# Table: lattice parameter c and volume per atom for crystals of space group Cmme that contain selenium

Runs with PBEsol in VASP 6.6.1 give the lattice parameter c and volume per atom of 7 crystals of space group Cmme that contain selenium shown below.

\begin{tabular}{lrr}
\hline
crystal & c (Å) & volume per atom (Å³) \\
\hline
SnBi2Se4 & 8.28 & 28.46 \\
CdSnSe & 8.62 & 25.06 \\
NaLi3Se2 & 9.70 & 28.47 \\
Li3TlSe2 & 10.51 & 30.92 \\
Li3AgSe2 & 8.37 & 24.98 \\
Li3InSe2 & 10.01 & 29.15 \\
Li3AuSe2 & 9.51 & 24.72 \\
\hline
\end{tabular}

A larger volume per atom mostly goes with a larger lattice parameter c. Not every pair follows the rule. The volume per atom of SnBi2Se4 is larger than that of Li3AuSe2, 28.46 Å³ against 24.72 Å³, yet its lattice parameter c, 8.28 Å, is smaller than that of Li3AuSe2, 9.51 Å. At the top in volume per atom stands Li3TlSe2 with 30.92 Å³, at the bottom Li3AuSe2 with 24.72 Å³.